# Results for crystals that contain ruthenium: density of states near the Fermi level, net spin moment per atom and degree of spin polarisation near the Fermi level

Below: density of states near the Fermi level, net spin moment per atom and degree of spin polarisation near the Fermi level for 15 crystals that contain ruthenium, as calculated with WC in FLEUR. Geometry: relaxed with PBEsol prior to the calculations recorded here. The mean atomic mass in the table was not calculated in these runs. It follows from the formula.

```
crystal            DOS within 0.2 eV of the Fermi level (states/eV per atom)  mean atomic mass (u)  net moment per atom (μB)  degree of spin polarisation (%)
Fe2PdRu (P4/mmm)                                                       1.567                 79.80                       1.7                            26.59
Co8NiRu (P3m1)                                                         0.963                 63.12                       1.3                            44.17
VFeRu2 (Heusler)                                                       0.979                 77.23                       1.0                             8.22
MnCoRuSi (F-43m)                                                       0.518                 60.76                       1.0                            98.71
CoRu2Sn (Heusler)                                                      1.621                 94.95                       0.7                            21.63
CoRu (P4/nmm)                                                          1.317                 80.00                       0.6                            12.00
CrRuAs2 (Pmc2_1)                                                       0.720                 75.73                       0.6                             5.26
CoCuRu2 (Pmm2)                                                         1.197                 81.15                       0.4                            22.17
YIn2Ru3 (P6/mmm)                                                       1.079                103.63                       0.3                            20.08
Sr2RuSnO6 (I4/m)                                                       0.494                 49.10                       0.2                            99.73
Sr2ZrRuO6 (I4/m)                                                       0.258                 46.35                       0.2                            94.69
CoNiPtRu3 (P4mm)                                                       1.343                102.65                       0.2                             3.42
TaCo2Ru2Mo (Imm2)                                                      1.494                 99.48                       0.1                             1.55
YRu3Sn2 (P6/mmm)                                                       1.027                104.92                       0.1                             6.05
Sr2NbRuO6 (C2/m)                                                       0.348                 46.52                       0.1                            66.99
```

In most cases, a crystal with a higher mean atomic mass also showed a higher density of states near the Fermi level. One case ran the other way: YRu3Sn2, with the higher mean atomic mass (104.92 u against 79.80 u for Fe2PdRu), had a density of states near the Fermi level of 1.027 states/eV per atom, lower than the 1.567 states/eV per atom of Fe2PdRu. For the 3 crystals that contain strontium, the mean density of states near the Fermi level came to 0.367 states/eV per atom. For the remaining crystals it came to 1.152 states/eV per atom. The highest density of states near the Fermi level in the table was found for CoRu2Sn, at 1.621 states/eV per atom. The lowest density of states near the Fermi level was that of Sr2ZrRuO6, at 0.258 states/eV per atom.